Crystals that contain fluorine: calculated formation energy and volume per atom

I ran PET-MAD-S 1.6 calculations in UPET for 9 crystals that contain fluorine, and the table gives the formation energy and volume per atom that came out of them. The column for mean atomic mass needs no calculation. It follows from the formula of each crystal.

```
crystal	formation energy (eV/atom)	volume per atom (Å³)	mean atomic mass (u)
Au4NF (P-43m)	0.3650	18.66	137
Ag5Br4F (I4/mmm)	-0.6118	23.82	88
NbSF2 (P4/mmm)	-2.2687	19.52	41
Li3Ag2F5 (Immm)	-2.3429	10.57	33
NaTlF2 (R-3m)	-2.3720	16.38	66
Cs2PtF6 (P-3m1)	-2.4223	18.69	64
Y2Cl3F3 (P-6m2)	-3.1431	17.00	43
BaGeF6 (R-3m)	-3.3957	13.83	40
Ca3CdF8 (Pm-3m)	-3.8309	13.38	32
```

A higher formation energy usually goes with a higher mean atomic mass here. Compare Li3Ag2F5 with Y2Cl3F3. Although Li3Ag2F5 has the higher formation energy, −2.3429 eV/atom against −3.1431 eV/atom, its mean atomic mass of 33 u is lower than that of Y2Cl3F3, 43 u.